**Crystals of space group P-31m that contain nitrogen: density, mean nearest-neighbour distance and lattice parameter c**

Below you find the density, mean nearest-neighbour distance and lattice parameter c of 6 crystals of space group P-31m that contain nitrogen. None of these values were measured. They were calculated with PET-OMAD-S in UPET. The mean atomic mass is not a calculated result. It follows directly from the chemical formula.

| crystal | density (g/cm³) | mean nearest-neighbour distance (Å) | c (Å) | mean atomic mass (u) |
|---|---|---|---|---|
| V2N | 6.32 | 1.970 | 4.49 | 38.6 |
| Cr2N | 7.03 | 1.912 | 4.40 | 39.3 |
| Nb6C5N | 8.05 | 2.213 | 5.38 | 52.6 |
| Nb2N | 8.37 | 2.146 | 4.95 | 66.6 |
| ZrW5N6 | 14.75 | 2.183 | 5.81 | 91.2 |
| Ta2N | 15.89 | 2.136 | 4.91 | 125.3 |

Let us start with the density. Ta2N has the highest density in the table, at 15.89 g/cm³. V2N has the lowest, at 6.32 g/cm³. Sort the crystals by mean atomic mass. Then sort them by density. Both lists come out exactly the same.